### Calculated work function and density of states near the Fermi level of films that contain cobalt

For this exercise I calculated the work function and density of states near the Fermi level of 17 films that contain cobalt with LDA, running GPAW, and collected the results in the table below. For the structures themselves I relied on a prior relaxation with PBEsol.

```json
[
  {"crystal": "Co2MoB4(001)", "crystal structure": "–", "film": "12 Å, Co at the surface", "work function (eV)": 5.387, "DOS within 0.2 eV of the Fermi level (states/eV per atom)": 0.40},
  {"crystal": "CoRuSi2(001)", "crystal structure": "P2_1", "film": "9.1 Å", "work function (eV)": 4.768, "DOS within 0.2 eV of the Fermi level (states/eV per atom)": 0.48},
  {"crystal": "Co3RuSi4(001)", "crystal structure": "–", "film": "9 Å, Ru at the surface", "work function (eV)": 4.693, "DOS within 0.2 eV of the Fermi level (states/eV per atom)": 0.50},
  {"crystal": "CoNiSiGe(110)", "crystal structure": "Pmc2_1", "film": "8.4 Å", "work function (eV)": 4.758, "DOS within 0.2 eV of the Fermi level (states/eV per atom)": 0.56},
  {"crystal": "CoSi2(111)", "crystal structure": "fluorite", "film": "9.2 Å", "work function (eV)": 5.297, "DOS within 0.2 eV of the Fermi level (states/eV per atom)": 0.67},
  {"crystal": "Ti5Al12Co5Pt8(010)", "crystal structure": "–", "film": "10 Å, Pt at the surface", "work function (eV)": 4.893, "DOS within 0.2 eV of the Fermi level (states/eV per atom)": 0.74},
  {"crystal": "BeCo2Si(110)", "crystal structure": "Heusler", "film": "5.6 Å", "work function (eV)": 5.328, "DOS within 0.2 eV of the Fermi level (states/eV per atom)": 0.75},
  {"crystal": "LiCoAs(001)", "crystal structure": "P4/nmm", "film": "18.2 Å", "work function (eV)": 2.968, "DOS within 0.2 eV of the Fermi level (states/eV per atom)": 0.76},
  {"crystal": "CoGe(010)", "crystal structure": "C2/m", "film": "9.3 Å", "work function (eV)": 4.955, "DOS within 0.2 eV of the Fermi level (states/eV per atom)": 0.81},
  {"crystal": "CoSe(10-10)", "crystal structure": "NiAs type", "film": "12.3 Å", "work function (eV)": 5.132, "DOS within 0.2 eV of the Fermi level (states/eV per atom)": 0.86},
  {"crystal": "CoNiS2(10-10)", "crystal structure": "P-3m1", "film": "5.8 Å", "work function (eV)": 5.578, "DOS within 0.2 eV of the Fermi level (states/eV per atom)": 0.88},
  {"crystal": "CoCu(100)", "crystal structure": "C2/m", "film": "16.2 Å", "work function (eV)": 5.225, "DOS within 0.2 eV of the Fermi level (states/eV per atom)": 0.94},
  {"crystal": "Co4SiGe(010)", "crystal structure": "P2_1/m", "film": "7.4 Å", "work function (eV)": 4.920, "DOS within 0.2 eV of the Fermi level (states/eV per atom)": 1.18},
  {"crystal": "Cr3Co5W2(110)", "crystal structure": "–", "film": "9 Å, W at the surface", "work function (eV)": 4.908, "DOS within 0.2 eV of the Fermi level (states/eV per atom)": 1.18},
  {"crystal": "CoNi(110)", "crystal structure": "P4/mmm", "film": "10.3 Å", "work function (eV)": 5.170, "DOS within 0.2 eV of the Fermi level (states/eV per atom)": 1.30},
  {"crystal": "Co3Pd2Ir(100)", "crystal structure": "–", "film": "8 Å, Ir at the surface", "work function (eV)": 5.040, "DOS within 0.2 eV of the Fermi level (states/eV per atom)": 1.35},
  {"crystal": "CoRh(11-20)", "crystal structure": "WC type", "film": "7.9 Å", "work function (eV)": 4.794, "DOS within 0.2 eV of the Fermi level (states/eV per atom)": 1.79}
]
```

The largest work function in the table belongs to CoNiS2(10-10) (5.578 eV), the smallest to LiCoAs(001) (2.968 eV). I find no clear connection between density of states near the Fermi level and work function among these crystals. With density of states near the Fermi level values of 0.75 states/eV per atom and 0.76 states/eV per atom, BeCo2Si(110) and LiCoAs(001) are hard to tell apart by density of states near the Fermi level. Their work function separates them clearly, 5.328 eV against 2.968 eV.